# Table of density and volume per atom for crystals of space group R3m

Calculations with CHGNet 0.3.0+D3(BJ) in the chgnet package were carried out for 10 crystals of space group R3m, and the resulting density and volume per atom are collected below. The mean atomic mass follows directly from the formula of each crystal and is not a calculated result.

| crystal | density (g/cm³) | mean atomic mass (u) | volume per atom (Å³) |
|---|---|---|---|
| ZnS | 4.137 | 48.72 | 19.56 |
| Zn2SeS | 4.764 | 60.45 | 21.07 |
| Zn3Cd2O5 | 6.005 | 50.10 | 13.85 |
| Cd2SeS | 5.184 | 83.96 | 26.90 |
| BiSbTe3 | 7.295 | 142.71 | 32.49 |
| Hg2SeS | 7.731 | 128.05 | 27.50 |
| SiPbC2 | 7.791 | 64.83 | 13.82 |
| BiSb3Te6 | 6.957 | 133.99 | 31.98 |
| ZrSnPb2O6 | 8.285 | 72.03 | 14.44 |
| InS | 4.665 | 73.44 | 26.14 |

The largest volume per atom in the table is found for BiSbTe3 (32.49 Å³), the smallest for SiPbC2 (13.82 Å³). On the whole, the volume per atom is larger where the mean atomic mass is higher, although the tendency is not strict. One departure from this is found for SiPbC2 compared with ZnS. The mean atomic mass is higher for SiPbC2 (64.83 u against 48.72 u), but the volume per atom is smaller (13.82 Å³ against 19.56 Å³). Among the 3 crystals that contain zinc, the volume per atom averages 18.16 Å³, against 24.75 Å³ among the others.